Calculated gap between filled and empty levels and substitution energy of ruthenium-doped crystals

For 11 ruthenium-doped crystals we ran PBEsol calculations in the unnamed plane-wave code. The table shows the resulting gap between filled and empty levels and substitution energy.

```json
[
  {"crystal": "InP", "crystal structure": "zinc blende", "defect": "Ru-doped, cell of 32 atoms", "gap between filled and empty levels (eV)": 0.00, "substitution energy (eV)": 1.58},
  {"crystal": "TaNbO5", "crystal structure": "Amm2", "defect": "Ru-doped, +2.4% biaxial strain in the (001) plane, cell of 28 atoms", "gap between filled and empty levels (eV)": 0.00, "substitution energy (eV)": 7.83},
  {"crystal": "Cu2ZnSnS4", "crystal structure": "I-42m", "defect": "Ru-doped, cell of 40 atoms", "gap between filled and empty levels (eV)": 0.00, "substitution energy (eV)": 2.40},
  {"crystal": "InAs", "crystal structure": "zinc blende", "defect": "Ru-doped, cell of 32 atoms", "gap between filled and empty levels (eV)": 0.00, "substitution energy (eV)": 2.00},
  {"crystal": "HfSiO4", "crystal structure": "I4_1/amd", "defect": "Ru-doped, cell of 48 atoms", "gap between filled and empty levels (eV)": 0.58, "substitution energy (eV)": 11.12},
  {"crystal": "Ta2O5", "crystal structure": "Cmmm", "defect": "Ru-doped, cell of 28 atoms", "gap between filled and empty levels (eV)": 0.22, "substitution energy (eV)": 7.85},
  {"crystal": "PbSe", "crystal structure": "rock salt", "defect": "Ru-doped, cell of 54 atoms", "gap between filled and empty levels (eV)": 0.06, "substitution energy (eV)": 2.72},
  {"crystal": "MgTa2O6", "crystal structure": "P4_2/mnm", "defect": "Ru-doped, cell of 36 atoms", "gap between filled and empty levels (eV)": 0.62, "substitution energy (eV)": 7.47},
  {"crystal": "YTaO4", "crystal structure": "P2/c", "defect": "Ru-doped, cell of 24 atoms", "gap between filled and empty levels (eV)": 0.45, "substitution energy (eV)": 7.84},
  {"crystal": "Zr2AuIrSn2", "crystal structure": "R3m", "defect": "Ru-doped, cell of 24 atoms", "gap between filled and empty levels (eV)": 0.00, "substitution energy (eV)": 1.38},
  {"crystal": "WMoO4", "crystal structure": "–", "defect": "Ru-doped, sheet, cell of 36 atoms", "gap between filled and empty levels (eV)": 0.27, "substitution energy (eV)": 4.77}
]
```

On the whole, a higher substitution energy goes with a larger gap between filled and empty levels in this table. Expect some exceptions. An example that breaks the pattern: Ru-doped TaNbO5 (substitution energy 7.83 eV, gap between filled and empty levels 0.00 eV) and Ru-doped PbSe (substitution energy 2.72 eV, gap between filled and empty levels 0.06 eV). Although the substitution energy of Ru-doped TaNbO5 is higher, its gap between filled and empty levels is smaller. We see the same kind of exception with Ru-doped Ta2O5 and Ru-doped MgTa2O6. With 7.85 eV, Ru-doped Ta2O5 has a higher substitution energy than Ru-doped MgTa2O6 at 7.47 eV, but Ru-doped Ta2O5 has a gap between filled and empty levels of 0.22 eV, which is smaller than the 0.62 eV found for Ru-doped MgTa2O6.

We consider neutral defects only, with energies for atoms exchanged with the pure elements.